## The densities of states near the Fermi level of crystals that contain nickel

Calculations with v2-sregTM, run in VASP 6.6.1, supply the densities of states near the Fermi level of the 8 crystals that contain nickel in the table. We take the geometries from an earlier relaxation with r2SCAN. The calculations play no part in the mean atomic mass, which the formula already gives.

```
crystal            DOS within 0.2 eV of the Fermi level (states/eV per atom)  mean atomic mass (u)
Ni2Ir7 (P-31m)                                                          1.24                   163
NiPd2Sn (Heusler)                                                       0.58                    98
Ni2Rh7 (P-31m)                                                          1.48                    93
Mn4In5Ni (P4/mmm)                                                       0.67                    85
Ni3Sn (Fm-3m)                                                           0.70                    74
Co7Ni2 (P-31m)                                                          0.99                    59
Fe7Ni2 (P-31m)                                                          0.83                    56
TiAl2NiCu4 (Pmmm)                                                       0.59                    52
```

At the top of the range in density of states near the Fermi level stands Ni2Rh7 with 1.48 states/eV per atom. At the bottom stands NiPd2Sn with 0.58 states/eV per atom. The density of states near the Fermi level and the mean atomic mass show no clear relation in this table. With almost equal density of states near the Fermi level (0.58 states/eV per atom for NiPd2Sn, 0.59 states/eV per atom for TiAl2NiCu4), the two crystals still reach quite different values of mean atomic mass, 98 u and 52 u.